# Crystals of two elements compared by shear modulus and bulk modulus

We use MACE to calculate, with MACE-MPA-0, the shear modulus and bulk modulus of 17 crystals of two elements. The table collects the results. The column of mean atomic mass needs no calculation. We read it off the formula.

```
crystal     structure  shear modulus (GPa)  bulk modulus (GPa)  mean atomic mass (u)
TaC         rock salt               213.81               384.9                 96.48
AlW7             Cmmm               117.09               315.9                164.23
Ir2P     antifluorite               118.20               283.9                138.47
TiO         rock salt                70.86               217.6                 31.93
Ta8Pd          I4/mmm                51.63               215.0                172.67
Fe3W            Fm-3m                77.05               212.8                 87.84
Co3Pd            C2/m                93.05               181.4                 70.80
Ta3Nb5           Pmmm                21.31               176.1                125.92
NbZn3      Cu3Au type                88.22               168.3                 72.26
Co2C             Pnnm                64.30               167.1                 43.29
Fe3Pd5           Pmm2                54.93               163.5                 87.45
Fe2Co5           C2/m                53.48               157.4                 58.05
Ti5Cu3         P4/mmm                45.71               134.2                 53.75
PtGe4          P4/nbm                23.05                80.1                 97.12
LaAs        NiAs type                35.20                63.7                106.92
AlSb      zinc blende                25.00                53.6                 74.37
Ge3As4           P31c                14.54                39.4                 73.94
```

- The shear modulus ranges from 14.54 GPa for Ge3As4 to 213.81 GPa for TaC.
- The shear modulus and the bulk modulus mostly go up together in this table.
- The tendency fails for NbZn3 against Ta8Pd: the shear modulus of NbZn3 is higher (88.22 GPa versus 51.63 GPa), and still its bulk modulus is lower (168.3 GPa versus 215.0 GPa).